## Table of volume per atom, formation energy and density: crystals that contain indium

Calculations with LDA in the unnamed code give the volume per atom, formation energy and density of the 11 crystals that contain indium collected in the table. Unlike the other columns, the mean atomic mass was not calculated but taken from the formula.

| crystal | structure | volume per atom (Å³) | formation energy (eV/atom) | mean atomic mass (u) | density (g/cm³) |
|---|---|---|---|---|---|
| Al3InP2N2 | R3m | 15.691 | −0.584 | 35.7 | 3.780 |
| AlGa2InSb3As | Cm | 27.691 | −0.145 | 90.2 | 5.408 |
| Sc2AlInN4 | Pmmm | 10.582 | −1.419 | 36.0 | 5.644 |
| GaIn3P4 | I-43m | 18.850 | 0.142 | 67.3 | 5.925 |
| In4Se3 | Pnnm | 26.035 | −0.402 | 99.5 | 6.343 |
| GaInTeSe2 | R3m | 23.888 | −0.336 | 94.0 | 6.535 |
| Y3GaInN5 | R3m | 12.621 | −1.242 | 52.1 | 6.859 |
| GaInN2 | P-3m1 | 12.683 | −0.179 | 53.1 | 6.957 |
| In2CdSnO6 | P-6m2 | 13.272 | −1.559 | 55.7 | 6.966 |
| TiInN2 | P4/mmm | 10.812 | −0.731 | 47.7 | 7.322 |
| InAg4Sn2Sb | I4/mmm | 22.009 | 0.153 | 113.2 | 8.539 |

By and large, volume per atom and mean atomic mass rise together in this table, with a larger volume per atom usually meaning a higher mean atomic mass. An exception is Al3InP2N2: its volume per atom is larger than that of Y3GaInN5 (15.691 Å³ against 12.621 Å³), yet its mean atomic mass is lower (35.7 u against 52.1 u). Looking down the column for volume per atom, we find the largest value for AlGa2InSb3As (27.691 Å³) and the smallest for Sc2AlInN4 (10.582 Å³). It should be remembered that LDA generally gives slightly smaller volumes than measurement, and hence slightly higher densities. These calculations cannot tell us whether every crystal listed can be made in practice, and several exist only on paper.